# Data for films with (110) faces that contain tellurium: calculated mean nearest-neighbour distance and work function

The following data cover 15 films with (110) faces that contain tellurium. For each, the table gives the mean nearest-neighbour distance and work function, calculated with PBEsol in GPAW 26.7.0.

```
crystal          crystal structure                     film  mean nearest-neighbour distance (Å)  work function (eV)
InPbTe2(110)                     –  13 Å, Pb at the surface                               3.0527               4.363
TeSe(110)                   P4/mmm                    8.6 Å                               2.7719               4.476
TaTe4(110)                  P4/mcc                   13.8 Å                               2.8287               3.991
SrIn2PbTe4(110)                  –  13 Å, Sr at the surface                               3.0872               3.953
PbTe(110)                rock salt                    6.9 Å                               3.1338               4.480
Mn3Sn2Te5(110)                   –  10 Å, Sn at the surface                               2.7701               3.930
CuTe(110)                rock salt                    5.7 Å                               2.6274               4.721
Mn3Zn2Te5(110)                   –  10 Å, Zn at the surface                               2.7558               4.316
MnTe(110)                rock salt                    3.9 Å                               2.6697               4.350
ZrWTe8(110)                   P422                   18.3 Å                               2.8118               4.032
NbBiTe4(110)                  Imma                    8.5 Å                               2.7408               4.950
In2GePbTe4(110)                  –  13 Å, Ge at the surface                               2.9433               4.546
Mn3Cd2Te5(110)                   –  10 Å, Cd at the surface                               2.7648               3.933
InTe(110)                rock salt                   13.1 Å                               3.0016               4.367
TiWTe8(110)                   P422                    9.1 Å                               2.7837               4.013
```

The largest work function in the table belongs to NbBiTe4(110) (4.950 eV). The smallest work function belongs to Mn3Sn2Te5(110) (3.930 eV). Knowing the work function of a crystal here tells one little about its mean nearest-neighbour distance.